## Crystals that contain nickel: net spin moment per atom and density of states near the Fermi level

The table lists net spin moment per atom and density of states near the Fermi level for 10 crystals that contain nickel, calculated with BLYP in VASP. All crystal structures come from a prior relaxation with PBEsol.

```
crystal     structure  net moment per atom (μB)  DOS within 0.2 eV of the Fermi level (states/eV per atom)
FeNi           P4/mmm                       1.6                                                      0.642
MnFeNi5Ir        Pmm2                       1.0                                                      1.091
MnFeNi5Pt        Pmm2                       1.2                                                      0.803
MnFeCoNi5        Pmm2                       1.3                                                      0.777
MnFeNi5Ru        Pmm2                       0.9                                                      1.077
MnFeNi3Pd3       Pmmm                       1.2                                                      0.681
FeCoNiPd         Pmmm                       1.4                                                      0.681
FeCoNiPt         Pmmm                       1.4                                                      0.680
MnFeNi5Pd        Pmm2                       1.2                                                      0.748
Co2NiCu            Cm                       0.9                                                      1.069
```

As a tendency, net spin moment per atom is smaller in crystals whose density of states near the Fermi level is higher. Against the tendency: density of states near the Fermi level 0.777 states/eV per atom for MnFeCoNi5 and 0.681 states/eV per atom for MnFeNi3Pd3, net spin moment per atom 1.3 μB and 1.2 μB. The net spin moment per atom of MnFeCoNi5 is thus larger despite its higher density of states near the Fermi level.